Films that contain arsenic: calculated mean nearest-neighbour distance and band gap

Here we look at 10 films that contain arsenic. Their mean nearest-neighbour distance and band gap, given in the table, come from calculations with r2SCAN carried out in the unnamed plane-wave code.

```
crystal,crystal structure,film,mean nearest-neighbour distance (Å),band gap (eV)
VCrAs2(010),Pmc2_1,18.5 Å,2.377,0.0
Sr8Ca4As6O3(100),–,"7 Å, Ca at the surface",2.720,0.0
CuGe2As3(010),Cc,5.9 Å,2.366,0.0
Rb3As(0001),P6_3/mmc,10.9 Å,3.562,0.3
Al5Ga5In5Sb6As9(010),–,"10 Å, Sb at the surface",2.520,0.5
CuSiAsS(11-20),R3m,7.5 Å,2.212,0.7
Cd2Ge2As3P(110),–,"8 Å, P at the surface",2.417,0.9
GaAs(10-10),wurtzite,10.5 Å,2.414,1.4
GaAlAs2(11-20),P3m1,12.0 Å,2.429,1.5
AlGa2AsP2(11-20),P3m1,3.9 Å,2.305,2.2
```

Of all the crystals in the table, Rb3As(0001) has the largest mean nearest-neighbour distance, 3.562 Å, and CuSiAsS(11-20) the smallest, 2.212 Å. In this set of crystals, knowing the band gap tells us little about the mean nearest-neighbour distance.